Formation energy and volume per atom in a set of crystals that contain zinc

We used UPET with PET-MAD-S 1.6 to calculate the formation energy and volume per atom of 8 crystals that contain zinc. The table shows what came out. The mean atomic mass column is simply worked out from each formula.

```
crystal       structure  mean atomic mass (u)  formation energy (eV/atom)  volume per atom (Å³)
ZnSn2H6          I4/mmm                  34.3                       0.509                  10.9
LiZn5             P-62m                  55.6                      -0.150                  13.8
ZnAu2SiS4           I-4                  77.0                      -0.433                  20.3
Zn3HgTe4             Cm                 113.4                      -0.481                  30.2
Zn4Te3Se            R3m                  90.4                      -0.645                  27.1
ZrZn2Cu4GeS8       Amm2                  50.3                      -0.782                  19.2
Zn5Se2S3            R3m                  58.1                      -0.950                  20.8
Li2ZnSiS4           I-4                  29.4                      -1.207                  19.3
```

When we compare the mean atomic mass with the volume per atom, we see that a higher mean atomic mass usually comes with a larger volume per atom. This does not hold for LiZn5 and Li2ZnSiS4, though: the mean atomic mass of LiZn5 is higher (55.6 u compared with 29.4 u), yet its volume per atom is smaller than that of Li2ZnSiS4 (13.8 Å³ compared with 19.3 Å³). The largest volume per atom we found belongs to Zn3HgTe4, at 30.2 Å³. The smallest belongs to ZnSn2H6, at 10.9 Å³.